The shear modulus, lattice parameter a and bulk modulus of crystals of space group P1 that contain sulfur

The table lists the shear modulus, lattice parameter a and bulk modulus of 12 crystals of space group P1 that contain sulfur, calculated with PET-OMat-S+D3(BJ) in UPET 0.3.1.

```
crystal         shear modulus (GPa)  a (Å)  bulk modulus (GPa)
Zn10TeSe3S6                   30.23   5.53                68.2
Ga3InS6                       23.13   6.51                36.2
In4Cu4TeSe3S4                 21.04   6.97                60.7
In4Cu4Te3SeS4                 20.45   7.07                58.5
In2Cu2TeSeS2                  20.45   7.03                60.4
InCuTeS                       19.85   7.15                57.6
Bi3Sb3Te3Se4S2                17.44   7.21                34.3
BiSb5Te3Se4S2                 17.19   7.18                33.7
Mg5ZnHg2Se4S4                 16.52   7.11                54.4
ZnCdAsPS6                     15.85   6.13                29.1
ZnCd4HgSe5S                   15.40   8.15                52.1
In4Sb4Te10SeS                 10.55   8.47                34.1
```

Crystals with a higher shear modulus tend to have a smaller lattice parameter a. The trend does not hold for In4Cu4Te3SeS4 and ZnCdAsPS6. Although the shear modulus of In4Cu4Te3SeS4 is higher (20.45 GPa versus 15.85 GPa), its lattice parameter a, 7.07 Å, is larger than that of ZnCdAsPS6, 6.13 Å.

Among these crystals, the lattice parameter a of In4Sb4Te10SeS is largest, at 8.47 Å. That of Zn10TeSe3S6 is smallest, at 5.53 Å. The 3 crystals that contain antimony have a mean lattice parameter a of 7.62 Å, the others one of 6.85 Å.